# Debye temperature, formation energy and Poisson's ratio computed for crystals that contain tungsten

Below are the Debye temperature, formation energy and Poisson's ratio of 16 crystals that contain tungsten. The calculations used SevenNet-0 as implemented in SevenNet 0.13.0.

\begin{tabular}{lrrr}
\hline
crystal & elastic Debye temperature (K) & formation energy (eV/atom) & Poisson's ratio \\
\hline
CoW (WC type) & 295.85 & 0.0784 & 0.4119 \\
Ag3W (Cu3Au type) & 215.03 & 0.7198 & 0.3700 \\
WN (wurtzite) & 255.41 & -0.2241 & 0.4333 \\
HfWSi2 (Pmc2\_1) & 283.83 & -0.5032 & 0.3803 \\
Mn3W (Fm-3m) & 245.29 & -0.0542 & 0.4319 \\
Ta2WSi6 (C222) & 365.19 & -0.4521 & 0.3505 \\
TiWC2 (P4/mmm) & 463.12 & -0.5544 & 0.3759 \\
MnW3 (Fm-3m) & 210.27 & 0.0061 & 0.4333 \\
WN (NiAs type) & 442.38 & -0.2626 & 0.3527 \\
WSiC2 (Pmc2\_1) & 427.38 & 0.1120 & 0.3478 \\
TiW2CN2 (P-6m2) & 395.68 & -0.5368 & 0.3976 \\
TaWMoN3 (R3) & 408.39 & -0.5179 & 0.3656 \\
Rh2W (Cmcm) & 272.36 & -0.3503 & 0.4080 \\
CrPt2W5 (P-4m2) & 243.12 & -0.1270 & 0.4108 \\
Re2WMo5 (P-4m2) & 324.53 & -0.1152 & 0.3855 \\
VWSi2 (Pmc2\_1) & 320.79 & -0.3693 & 0.3908 \\
\hline
\end{tabular}

The Debye temperature is highest for TiWC2, at 463.12 K, and lowest for MnW3, at 210.27 K. The Poisson's ratio and the Debye temperature tend to move in opposite directions: a higher Poisson's ratio usually comes with a lower Debye temperature. CoW and Ag3W go against this tendency. CoW has the higher Poisson's ratio (0.4119 against 0.3700), yet its Debye temperature is higher: 295.85 K against 215.03 K. For the 3 entries that contain carbon, the mean Debye temperature comes to 428.73 K. The other entries average 298.65 K.